# Density of states near the Fermi level and degree of spin polarisation near the Fermi level of crystals of space group P4/mmm, calculated values

For this sheet I ran revPBE calculations in FLEUR on 7 crystals of space group P4/mmm. The table gives the resulting density of states near the Fermi level and degree of spin polarisation near the Fermi level. Before these calculations, I relaxed the crystal structures with PBE. Unlike the other columns, the mean atomic mass comes from the formula and not from any calculation.

| crystal | DOS within 0.2 eV of the Fermi level (states/eV per atom) | mean atomic mass (u) | degree of spin polarisation (%) |
|---|---|---|---|
| Ba2TaFeO6 | 0.227 | 60.7 | 60 |
| TaCo2Cu | 0.622 | 90.6 | 16 |
| MnFePt6 | 0.802 | 160.2 | 5 |
| Mn2CoPd | 0.464 | 68.8 | 55 |
| MnAlRu6 | 1.167 | 86.0 | 7 |
| MnFePd6 | 0.716 | 93.7 | 19 |
| MnFeCo6 | 1.356 | 58.0 | 23 |

In most cases, the crystal with the higher mean atomic mass has the lower degree of spin polarisation near the Fermi level. The tendency does not hold for MnFePd6 and MnAlRu6: although the mean atomic mass of MnFePd6 (93.7 u) is higher than that of MnAlRu6 (86.0 u), the degree of spin polarisation near the Fermi level of MnFePd6 (19 %) is higher than that of MnAlRu6 (7 %). Among these crystals, the degree of spin polarisation near the Fermi level of Ba2TaFeO6 is highest, at 60 %, while that of MnFePt6 is lowest, at 5 %.